## Results for crystals that contain silicon: formation energy, density and volume per atom

This page collects calculated formation energy, density and volume per atom for 6 crystals that contain silicon. The calculations used rSCAN as implemented in GPAW.

| crystal | structure | formation energy (eV/atom) | density (g/cm³) | volume per atom (Å³) |
|---|---|---|---|---|
| CoSi | P2_13 | -0.469 | 6.80 | 10.62 |
| SiC | P6_3mc | -0.326 | 3.22 | 10.33 |
| HfSiC2 | P-4m2 | -0.095 | 7.33 | 13.07 |
| NiRuSi | half-Heusler | 0.054 | 7.61 | 13.66 |
| CoSi | rock salt | 0.306 | 5.80 | 12.45 |
| SiPbC2 | P3m1 | 0.793 | 7.65 | 14.07 |

Sorting by formation energy roughly sorts by volume per atom too: a higher formation energy mostly goes with a larger volume per atom. An exception appears with SiC, whose formation energy of -0.326 eV/atom exceeds that of CoSi (P2_13) (-0.469 eV/atom). Its volume per atom, 10.33 Å³, is nevertheless smaller than that of CoSi (P2_13), 10.62 Å³. The highest formation energy in the table belongs to SiPbC2 (0.793 eV/atom), the lowest to CoSi (P2_13) (-0.469 eV/atom).